Maximum atomic spin moment and density of states near the Fermi level of films that contain manganese

The table lists the maximum atomic spin moment and density of states near the Fermi level of 14 films that contain manganese, calculated with PBE in FLEUR. The crystal structures used here had previously been relaxed with PBEsol.

| crystal | crystal structure | film | max. spin moment of an atom (μB) | DOS within 0.2 eV of the Fermi level (states/eV per atom) |
|---|---|---|---|---|
| Mn2AlInGe2(001) | – | 12 Å, In at the surface | 1.8 | 0.480 |
| BaMn2Sb2(101) | I4/mmm | 8.4 Å | 2.5 | 0.638 |
| BaMn2P2(101) | – | 7 Å, P at the surface | 2.7 | 0.798 |
| BaMn2SbP(101) | – | 7 Å, Sb at the surface | 2.9 | 0.761 |
| Mn2ZnAl(110) | P4/mmm | 7.7 Å | 3.1 | 0.837 |
| MnAu2(001) | I4/mmm | 8.7 Å | 4.1 | 0.572 |
| MnAlGe(001) | – | 12 Å, Al at the surface | 2.0 | 0.469 |
| Mn3Cd2S5(001) | – | 12 Å, Cd at the surface | 3.9 | 0.440 |
| MnNi3(111) | – | 8 Å, Ni at the surface | 3.5 | 1.151 |
| MnFe2Co3(010) | – | 12 Å, Mn at the surface | 3.2 | 0.930 |
| MnNi2Sb(110) | Heusler | 6.3 Å | 3.7 | 0.706 |
| Mn2Ni5W3(110) | – | 9 Å, Mn at the surface | 3.5 | 0.971 |
| MnZn(110) | CsCl type | 8.3 Å | 3.3 | 0.901 |
| MnMo(010) | Cmmm | 12.7 Å | 2.1 | 1.104 |

The maximum atomic spin moment shows no systematic dependence on the density of states near the Fermi level for these crystals. MnNi3(111) and Mn3Cd2S5(001) mark the two ends of the density of states near the Fermi level range, at 1.151 states/eV per atom and 0.440 states/eV per atom respectively.